Here we turn to 19 crystals that contain nickel. Their densities of states near the Fermi level, as calculated with LDA in SIESTA, are listed in the table that follows. Before these calculations were made, the crystal structures had been relaxed with a different method, PBE. The mean atomic mass listed in the table follows from the formula of each crystal and does not depend on the calculations.

| crystal | structure | DOS within 0.2 eV of the Fermi level (states/eV per atom) | mean atomic mass (u) |
|---|---|---|---|
| Ni3Bi4 | C2/m | 0.508 | 144.57 |
| GaNi5Hg4 | P4/m | 0.612 | 116.55 |
| NiPd2IrGe2 | P-4m2 | 0.400 | 101.50 |
| NiSb2 | Pnnm | 0.436 | 100.74 |
| NiPtGe2 | P2_1/m | 0.383 | 99.76 |
| CoNi2Sn6 | P-3m1 | 0.473 | 98.73 |
| NiAu2PtSi4 | Pm | 0.288 | 95.01 |
| NiPt2IrSi4 | Pm | 0.256 | 94.18 |
| Ni2CuAg3Sn2 | P-4m2 | 0.462 | 92.75 |
| NiRhRu2 | P3m1 | 1.279 | 90.94 |
| Ni2Pt2Si3Ge | Pm | 0.343 | 83.05 |
| Ni3SnPbS2 | R-3m | 0.522 | 80.87 |
| Nb3ZnNi | I4mm | 0.705 | 80.56 |
| Ni2PdRuGe4 | Pm | 0.368 | 76.92 |
| NiAg2PtSi4 | Pm | 0.308 | 72.73 |
| Mn3Ni3Sn2 | Pm | 0.791 | 72.29 |
| NiCuP | P-62m | 0.511 | 51.07 |
| Ni3PdSi4 | Pm | 0.276 | 49.35 |
| NiSi | P2_13 | 0.341 | 43.39 |

The density of states near the Fermi level ranges from 0.256 states/eV per atom for NiPt2IrSi4 up to 1.279 states/eV per atom for NiRhRu2. Comparing the mean atomic mass with the density of states near the Fermi level, we find no clear pattern connecting the two for these crystals. Averaging over the 6 crystals that contain silicon, we obtain a density of states near the Fermi level of 0.302 states/eV per atom, whereas the rest of the table gives 0.573 states/eV per atom. With 72.73 u and 72.29 u, NiAg2PtSi4 and Mn3Ni3Sn2 hardly differ in mean atomic mass, and yet the density of states near the Fermi level of NiAg2PtSi4, 0.308 states/eV per atom, is clearly distinct from that of Mn3Ni3Sn2, 0.791 states/eV per atom.